Below are 15 crystals of space group P3m1 with their elastic constant C13 and lattice parameter a, all computed with r2SCAN using VASP.

| crystal | C13 (GPa) | a (Å) |
|---|---|---|
| Al2PN | 65 | 3.4632 |
| Al2InP3 | 43 | 3.9670 |
| AlIn3As3N | 43 | 4.0415 |
| Be3HgSeS3 | 42 | 3.6111 |
| AlInP2 | 40 | 4.0071 |
| Al2InAs3 | 36 | 4.1118 |
| AlInAs2 | 33 | 4.1510 |
| Si3Ge | 31 | 3.8691 |
| In6SbAs5 | 30 | 4.3734 |
| Si3Sn | 29 | 4.0293 |
| AlInSbAs | 27 | 4.3033 |
| Al2InSb3 | 27 | 4.4575 |
| InAlSb2 | 24 | 4.4859 |
| Al2InBi3 | 23 | 4.6047 |
| AlGaBi2 | 19 | 4.4967 |

- The elastic constant C13 ranges from 19 GPa for AlGaBi2 to 65 GPa for Al2PN.
- In this table, a larger lattice parameter a usually comes with a lower elastic constant C13.
- An exception: AlIn3As3N has a larger lattice parameter a than Si3Ge (4.0415 Å against 3.8691 Å), yet its elastic constant C13 is higher (43 GPa against 31 GPa).
- Mean elastic constant C13: 49 GPa for the 3 crystals that contain phosphorus, 30 GPa for the remaining ones.
- In the series Al2InP3 43 GPa, Al2InAs3 36 GPa, Al2InSb3 27 GPa, Al2InBi3 23 GPa, where one element moves down its group, the elastic constant C13 falls at each step.